The data set covers 13 crystals that contain hafnium. For each of them the mean nearest-neighbour distance, formation energy and density were calculated in MACE 0.3.16 with MACE-MPA-0, and the results are listed in the table.

```
crystal             mean nearest-neighbour distance (Å)  formation energy (eV/atom)  density (g/cm³)
Hf4CN3 (Cmmm)                                    2.2629                       -1.68           13.541
Hf2CN (P4/mmm)                                   2.2708                       -1.51           13.334
Hf2AlC (Imm2)                                    2.2826                       -0.22           10.540
ZrHfMoN3 (P3m1)                                  2.2237                       -1.21            9.906
ZrHfNbN3 (P-3m1)                                 2.2443                       -1.52            9.653
ZrHfNi8As4 (Cmmm)                                2.4274                       -0.53            9.104
ZrHfPb2O6 (I4mm)                                 2.1539                       -2.65            8.708
Zr4HfN5 (Immm)                                   2.2799                       -1.76            8.401
HfGeSn2O8 (Immm)                                 1.9906                       -2.23            7.151
HfNbGe2O6 (P4/mmm)                               2.1459                       -2.08            6.220
MgHfAl2O6 (R32)                                  1.9204                       -3.11            6.080
Zr2HfTiSi4O16 (C2)                               1.7403                       -3.13            5.439
Ca3HfTiO7 (I4mm)                                 2.0826                       -3.27            4.772
```

Among the crystals listed, the highest density belongs to Hf4CN3 (13.541 g/cm³) and the lowest density to Ca3HfTiO7 (4.772 g/cm³). Looking at the formation energy and the density side by side, the two tend to increase together: a higher formation energy mostly comes with a higher density. An example that runs the other way is ZrHfNi8As4, whose formation energy of -0.53 eV/atom is higher than the -1.68 eV/atom of Hf4CN3, while its density, 9.104 g/cm³, is lower than the 13.541 g/cm³ found for Hf4CN3.